# Crystals that contain aluminium, calculated minimum direct gaps

The minimum direct gaps of 10 crystals that contain aluminium were calculated with HSE06@PBE, using GPAW 26.7.0, and are given in the table. Geometries come from an earlier relaxation with r2SCAN. The mean atomic mass is fixed by the formula and is not a result of the runs.

\begin{tabular}{lrrr}
\hline
crystal & structure & minimum direct gap (eV) & mean atomic mass (u) \\
\hline
AlGaBAs3 & P3m1 & 1.0 & 55 \\
AlInSe3 & Cm & 1.6 & 76 \\
Al4Ga2As3P3 & Pm & 2.1 & 47 \\
Al2HgS4 & I-4 & 3.2 & 55 \\
Sr2TaAlO6 & P4/mmm & 3.5 & 48 \\
SrZrAl2O6 & P4/mmm & 4.3 & 33 \\
MgZrAl2O6 & P4/mmm & 4.7 & 27 \\
AlB2N3 & Cc & 4.8 & 15 \\
Hf2NbAlO8 & I-4 & 5.3 & 50 \\
Al2SiO5 & Cmcm & 7.7 & 20 \\
\hline
\end{tabular}

Crystals with a higher mean atomic mass mostly have a smaller minimum direct gap, with some exceptions. Compare Hf2NbAlO8 and SrZrAl2O6. Hf2NbAlO8 has a higher mean atomic mass (50 u vs 33 u), but its minimum direct gap is larger: 5.3 eV vs 4.3 eV.

The minimum direct gap of Al2SiO5, 7.7 eV, is the largest in the table. That of AlGaBAs3, 1.0 eV, is the smallest. Mean minimum direct gap: 5.1 eV for the 5 crystals that contain oxygen, 2.5 eV for the others.